## Calculated effective electron mass and band gap for crystals of three elements

We ran r2SCAN calculations in VASP for 10 crystals of three elements. The table shows the resulting effective electron mass and band gap. The mean atomic mass is not a calculated result. It follows from the formula.

```
crystal           electron mass (mₑ)  mean atomic mass (u)  band gap (eV)
MgZn2Se3 (Imm2)                 0.16                  65.3            2.3
ZrHf3O8 (Pm-3m)                 0.91                  62.9            4.0
Zn3Se2S (I-4m2)                 0.15                  64.4            2.1
Zn8Te7Se (Pmm2)                 0.13                  93.5            1.5
B3PN2 (I-4m2)                   0.43                  15.2            1.6
Sr3GeSe4 (Pm-3m)                0.16                  81.4            1.2
NaNO2 (Imm2)                    2.63                  17.2            2.8
Sc3AlO6 (R-3)                   2.50                  25.8            4.6
Zr3SiO8 (Pmmm)                  0.89                  35.8            1.9
BaBe2P2 (I4/mmm)                0.52                  43.5            0.5
```

Crystals with a larger effective electron mass tend to have a lower mean atomic mass. The trend is not strict. For ZrHf3O8 the effective electron mass is 0.91 mₑ, for B3PN2 it is 0.43 mₑ. So ZrHf3O8 has the larger effective electron mass. But the mean atomic mass of ZrHf3O8 (62.9 u) is higher than that of B3PN2 (15.2 u).

The effective electron mass spans from 0.13 mₑ for Zn8Te7Se to 2.63 mₑ for NaNO2. Take the 4 crystals that contain oxygen. On average, their effective electron mass is 1.73 mₑ. The other crystals average 0.26 mₑ.